**Table of band gaps for crystals of space group R3m**

The table below lists the band gaps of 11 crystals of space group R3m, calculated with LAK in VASP. Before the calculations, each structure was relaxed using PBE. The mean atomic mass is not a result of the calculations. It follows directly from the chemical formula.

| crystal | band gap (eV) | mean atomic mass (u) |
|---|---|---|
| SiC3 | 2.164 | 16 |
| Si3GeC4 | 2.050 | 26 |
| Al3Ga2As5 | 1.756 | 60 |
| Zn3SiO5 | 1.545 | 34 |
| Ga5As4P | 1.262 | 68 |
| MgZn3SnO6 | 0.672 | 40 |
| Sb5As3 | 0.000 | 104 |
| CuSbTe2 | 0.000 | 110 |
| SiSn3 | 0.000 | 96 |
| GePb2C | 0.000 | 125 |
| SiPb3 | 0.000 | 162 |

The mean atomic mass and the band gap tend to run in opposite directions: where the mean atomic mass is higher, the band gap is usually smaller. An exception: Al3Ga2As5 has a higher mean atomic mass than Zn3SiO5 (60 u and 34 u), but the band gap of Al3Ga2As5, 1.756 eV, is larger than that of Zn3SiO5, 1.545 eV.